### Computed minimum direct gap and electron affinity of films that contain phosphorus

What follows is a table of 7 films that contain phosphorus with their minimum direct gap and electron affinity. None of the values is measured. All were calculated at the PBE level using GPAW. For the structures themselves we relied on a previous relaxation with PBEsol.

```
crystal,crystal structure,film,minimum direct gap (eV),electron affinity (eV)
GaAlP2(11-20),R3m,5.8 Å,0.45,5.026
AlGaInP3(11-20),P3m1,5.9 Å,0.67,4.802
GaInP2(11-20),R3m,6.0 Å,0.72,4.782
AlInAsP(010),Pm,14.3 Å,1.33,4.199
RbTiPBr2(11-20),P-6m2,6.3 Å,1.48,3.018
Al2AsP(010),Pmc2_1,20.4 Å,1.61,3.965
Al3AsP2(010),Imm2,11.8 Å,1.65,4.344
```

As a rule, though not a strict one, the crystals with a larger minimum direct gap are those with a smaller electron affinity. One exception is Al3AsP2(010) compared with RbTiPBr2(11-20). Although the minimum direct gap of Al3AsP2(010) is larger, at 1.65 eV against 1.48 eV, its electron affinity of 4.344 eV is larger than the 3.018 eV of RbTiPBr2(11-20).